# Calculated band gap and volume per atom for crystals that contain aluminium

The following 11 crystals that contain aluminium were calculated with SCAN in VASP. The table gives their band gap and volume per atom.

| crystal | structure | band gap (eV) | volume per atom (Å³) |
|---|---|---|---|
| Al3GaSb4 | P-4m2 | 0.97 | 29.2 |
| Al3BSb4 | P-4m2 | 0.34 | 26.4 |
| AlGa2In3As6 | P31m | 0.24 | 25.5 |
| Al2GaAs3 | I-4m2 | 1.62 | 22.8 |
| Al4GaP5 | Imm2 | 1.89 | 20.4 |
| AlPO4 | I-4 | 6.45 | 15.3 |
| TaAlRu | Amm2 | 0.00 | 15.1 |
| Al3GaIn4N8 | Cm | 1.14 | 13.0 |
| YAlN2 | P4/mmm | 0.85 | 12.1 |
| ScAlO3 | R3m | 4.55 | 10.3 |
| AlB2PN2 | P3m1 | 0.34 | 9.5 |

Of the crystals in the table, AlPO4 has the largest band gap, at 6.45 eV, and TaAlRu has the smallest band gap, at 0.00 eV. Sorting by band gap does not produce any recognizable order in the volume per atom.